The table covers 10 crystals of space group I4/mcm. For each one it lists the mean nearest-neighbour distance, density and formation energy, as calculated in UPET with PET-OMat-S.

| crystal | mean nearest-neighbour distance (Å) | density (g/cm³) | formation energy (eV/atom) |
|---|---|---|---|
| MnGe2 | 2.5410 | 7.5 | -0.067 |
| CuSn2 | 2.8469 | 7.9 | 0.014 |
| CuSi2 | 2.4545 | 4.7 | 0.252 |
| Cr5SiB2 | 2.1259 | 6.4 | -0.403 |
| CuGe2 | 2.6267 | 7.1 | 0.132 |
| RhPb2 | 2.9491 | 12.5 | -0.061 |
| Zr2Si | 2.7719 | 6.0 | -0.786 |
| Co2B | 2.1224 | 8.2 | -0.262 |
| MgPbS2 | 2.6631 | 5.5 | -0.827 |
| InP | 2.7430 | 5.6 | 0.251 |

The highest formation energy in the table belongs to CuSi2, at 0.252 eV/atom, and the lowest to MgPbS2, at -0.827 eV/atom. Knowing the formation energy of a crystal here tells you little about its density. Going down a group changes one element at a time in CuSi2 0.252 eV/atom, CuGe2 0.132 eV/atom, CuSn2 0.014 eV/atom, and the formation energy decreases at every step.